This section reports the band gaps of 10 crystals of two elements. The values were calculated with the unnamed code, using PBE0. Prior to these calculations, the structures had been relaxed using PBE+D3(BJ). The mean atomic mass listed for each crystal is fixed by its formula rather than computed.

```json
[
  {"crystal": "GaTe", "structure": "P-6m2", "band gap (eV)": 1.464, "mean atomic mass (u)": 98.7},
  {"crystal": "InSe", "structure": "R3m", "band gap (eV)": 1.512, "mean atomic mass (u)": 96.9},
  {"crystal": "WS2", "structure": "R3m", "band gap (eV)": 2.061, "mean atomic mass (u)": 82.7},
  {"crystal": "InS", "structure": "R3m", "band gap (eV)": 2.125, "mean atomic mass (u)": 73.4},
  {"crystal": "PbF4", "structure": "I4/mmm", "band gap (eV)": 4.550, "mean atomic mass (u)": 56.6},
  {"crystal": "GaS", "structure": "P-6m2", "band gap (eV)": 2.955, "mean atomic mass (u)": 50.9},
  {"crystal": "SnF4", "structure": "I4/mmm", "band gap (eV)": 6.146, "mean atomic mass (u)": 38.9},
  {"crystal": "GeF4", "structure": "I4/mmm", "band gap (eV)": 6.923, "mean atomic mass (u)": 29.7},
  {"crystal": "CrO3", "structure": "Ama2", "band gap (eV)": 4.128, "mean atomic mass (u)": 25.0},
  {"crystal": "TiF4", "structure": "I4/mmm", "band gap (eV)": 5.814, "mean atomic mass (u)": 24.8}
]
```

Of the crystals listed, GeF4 has the largest band gap, 6.923 eV, and GaTe has the smallest band gap, 1.464 eV. The band gaps roughly run against the mean atomic masses, with the smaller band gaps found mostly among the crystals of higher mean atomic mass. A counterexample is SnF4, whose mean atomic mass (38.9 u) is higher than that of CrO3 (25.0 u) but whose band gap (6.146 eV) is larger than the value for CrO3 (4.128 eV). For the subset of 4 crystals that contain fluorine, the average band gap amounts to 5.858 eV, whereas the other crystals average 2.374 eV. Descending the group for the exchanged element (GeF4 6.923 eV, SnF4 6.146 eV, PbF4 4.550 eV), each step lowers the band gap.